# Crystals of two elements: mean nearest-neighbour distance and density

Listed here are 18 crystals of two elements together with their mean nearest-neighbour distance and density. The calculations used MACE-MPA-0+D3(BJ) as implemented in MACE. Only the mean atomic mass is not calculated. It is fixed by the formula.

```
crystal             mean nearest-neighbour distance (Å)  density (g/cm³)  mean atomic mass (u)
MoS2 (R3m)                                         2.41              5.1                    53
SrSe (rock salt)                                   3.11              4.6                    83
SnSe2 (R-3m)                                       2.72              5.9                    92
RbH (rock salt)                                    2.96              2.8                    43
ZnO (Pm-3n)                                        1.99              4.5                    41
BiS2 (C2/m)                                        2.48              6.5                    91
TiCl4 (P2/c)                                       2.25              2.4                    38
Al2O3 (Ia-3)                                       1.86              3.8                    20
RbCl (P6_3/mmc)                                    3.23              2.3                    60
Ca3N2 (R-3c)                                       2.37              2.8                    30
InF3 (ReO3 type)                                   2.10              3.9                    43
ZrO2 (P3_121)                                      1.98              2.7                    41
Rh2O3 (R-3c)                                       2.04              7.8                    51
YN (rock salt)                                     2.44              5.9                    51
CrI3 (P3_112)                                      2.71              5.4                   108
As2S3 (P2_1/c)                                     2.30              3.6                    49
CdTe (zinc blende)                                 2.84              5.7                   120
TiO2 (P6_222)                                      1.82              2.2                    27
```

As a rule, the entries with a higher mean atomic mass are also those with a larger mean nearest-neighbour distance. MoS2 and RbH go against this: MoS2 has the higher mean atomic mass of the two (53 u against 43 u), yet its mean nearest-neighbour distance is smaller, 2.41 Å against 2.96 Å. The mean nearest-neighbour distance is largest for RbCl and smallest for TiO2, at 3.23 Å and 1.82 Å respectively.